All entries in the table below, the mean nearest-neighbour distance, minimum direct gap and ionisation energy of 8 single layers, are results of calculations with PBEsol performed in the unnamed code.

```json
[
  {"crystal": "Sc2Te3", "mean nearest-neighbour distance (Å)": 2.85, "minimum direct gap (eV)": 0.996, "ionisation energy (eV)": 5.224},
  {"crystal": "ZnGa2O4", "mean nearest-neighbour distance (Å)": 1.86, "minimum direct gap (eV)": 0.603, "ionisation energy (eV)": 5.571},
  {"crystal": "Ga2Sb4Te9", "mean nearest-neighbour distance (Å)": 2.85, "minimum direct gap (eV)": 0.283, "ionisation energy (eV)": 4.690},
  {"crystal": "NbRhS4", "mean nearest-neighbour distance (Å)": 2.37, "minimum direct gap (eV)": 0.213, "ionisation energy (eV)": 5.799},
  {"crystal": "Bi2Sb4Te9", "mean nearest-neighbour distance (Å)": 3.01, "minimum direct gap (eV)": 0.994, "ionisation energy (eV)": 5.049},
  {"crystal": "ThTe3", "mean nearest-neighbour distance (Å)": 2.98, "minimum direct gap (eV)": 0.749, "ionisation energy (eV)": 5.540},
  {"crystal": "As2S3", "mean nearest-neighbour distance (Å)": 2.26, "minimum direct gap (eV)": 1.960, "ionisation energy (eV)": 5.679},
  {"crystal": "Ta2NiO5", "mean nearest-neighbour distance (Å)": 1.91, "minimum direct gap (eV)": 0.686, "ionisation energy (eV)": 6.152}
]
```

The mean nearest-neighbour distance is largest for Bi2Sb4Te9 (3.01 Å) and smallest for ZnGa2O4 (1.86 Å). Crystals with a higher ionisation energy mostly show a smaller mean nearest-neighbour distance, even if a few do not follow this pattern. The tendency breaks down for NbRhS4 and ZnGa2O4: NbRhS4 has the higher ionisation energy of the two (5.799 eV against 5.571 eV), yet its mean nearest-neighbour distance (2.37 Å) is larger than that of ZnGa2O4 (1.86 Å). ZnGa2O4 and ThTe3 have almost equal ionisation energy, 5.571 eV and 5.540 eV, yet their mean nearest-neighbour distance is quite different: 1.86 Å for the first and 2.98 Å for the second.